Crystals that contain tin: formation energy, net spin moment per atom and volume per atom

Calculations with PBE in VASP provided the formation energy, net spin moment per atom and volume per atom of 10 crystals that contain tin, which are summarized in the table below. The mean atomic mass listed in the table is not a calculated result. It follows directly from the chemical formula.

```json
[
  {"crystal": "LiNiSn4", "structure": "I4/mcm", "mean atomic mass (u)": 90.1, "formation energy (eV/atom)": -0.175, "net moment per atom (μB)": 0.00, "volume per atom (Å³)": 21.30},
  {"crystal": "Ni3SnAs2P5", "structure": "P2_1/m", "mean atomic mass (u)": 54.5, "formation energy (eV/atom)": -0.141, "net moment per atom (μB)": 0.00, "volume per atom (Å³)": 17.26},
  {"crystal": "LiFeSnO4", "structure": "I-4m2", "mean atomic mass (u)": 35.1, "formation energy (eV/atom)": -1.562, "net moment per atom (μB)": 0.00, "volume per atom (Å³)": 11.62},
  {"crystal": "YAl4Co4Sn4", "structure": "I4/mmm", "mean atomic mass (u)": 69.8, "formation energy (eV/atom)": -0.282, "net moment per atom (μB)": 0.00, "volume per atom (Å³)": 16.41},
  {"crystal": "Cr2NiSn2", "structure": "Pnma", "mean atomic mass (u)": 80.0, "formation energy (eV/atom)": 0.066, "net moment per atom (μB)": 0.00, "volume per atom (Å³)": 17.09},
  {"crystal": "FeNi2Sn7", "structure": "Fmm2", "mean atomic mass (u)": 100.4, "formation energy (eV/atom)": -0.022, "net moment per atom (μB)": 0.10, "volume per atom (Å³)": 20.56},
  {"crystal": "CoAg2Sn", "structure": "Pm", "mean atomic mass (u)": 98.3, "formation energy (eV/atom)": 0.180, "net moment per atom (μB)": 0.36, "volume per atom (Å³)": 17.39},
  {"crystal": "MnSnO4", "structure": "Cmmm", "mean atomic mass (u)": 39.6, "formation energy (eV/atom)": -1.605, "net moment per atom (μB)": 0.50, "volume per atom (Å³)": 11.07},
  {"crystal": "Ga2Co12IrSn", "structure": "P4/mmm", "mean atomic mass (u)": 72.3, "formation energy (eV/atom)": 0.019, "net moment per atom (μB)": 0.97, "volume per atom (Å³)": 11.95},
  {"crystal": "Mn2GaAg4Sn", "structure": "R-3m", "mean atomic mass (u)": 91.2, "formation energy (eV/atom)": 0.127, "net moment per atom (μB)": 1.03, "volume per atom (Å³)": 17.71}
]
```

At the upper end of the volume per atom column stands LiNiSn4 with 21.30 Å³. At the lower end stands MnSnO4 with 11.07 Å³. When the crystals are compared pairwise, the one with the higher mean atomic mass mostly has the larger volume per atom too.

An exception is found in CoAg2Sn and LiNiSn4. The mean atomic mass is 98.3 u for CoAg2Sn and 90.1 u for LiNiSn4, so CoAg2Sn has the higher mean atomic mass, while its volume per atom, 17.39 Å³, is smaller than that of LiNiSn4, 21.30 Å³. The comparison of Ga2Co12IrSn with Ni3SnAs2P5 also runs against the tendency. Although the mean atomic mass of Ga2Co12IrSn is higher (72.3 u against 54.5 u), its volume per atom of 11.95 Å³ is smaller than the 17.26 Å³ found for Ni3SnAs2P5.